## Crystals of space group Fmm2, calculated maximum zone-centre phonon frequency without LO shift and minimum optical phonon frequency

Below are maximum zone-centre phonon frequency without LO shift and minimum optical phonon frequency of 6 crystals of space group Fmm2. All values come from PBEsol calculations in the unnamed plane-wave code.

| crystal | max. phonon at Γ, no LO shift (cm⁻¹) | min. optical phonon at Γ (cm⁻¹) |
|---|---|---|
| Ag2HgGeSe2S2 | 337 | 17 |
| Sn2Se3S | 338 | -70 |
| Ge2Se3S | 339 | -83 |
| Cs2Pt3Se2S2 | 348 | 46 |
| ZrTa2MoSi2 | 429 | 113 |
| Ta3NbSi2 | 435 | 111 |

Where the minimum optical phonon frequency is higher, the maximum zone-centre phonon frequency without LO shift is mostly higher as well. Ag2HgGeSe2S2 departs from this. Its minimum optical phonon frequency is higher than that of Ge2Se3S (17 cm⁻¹ against -83 cm⁻¹), yet its maximum zone-centre phonon frequency without LO shift is lower (337 cm⁻¹ against 339 cm⁻¹). Ta3NbSi2 has the highest maximum zone-centre phonon frequency without LO shift in the table, 435 cm⁻¹. The lowest maximum zone-centre phonon frequency without LO shift, 337 cm⁻¹, belongs to Ag2HgGeSe2S2. Frequencies listed as negative are imaginary, which shows that the structure is not stable in this form.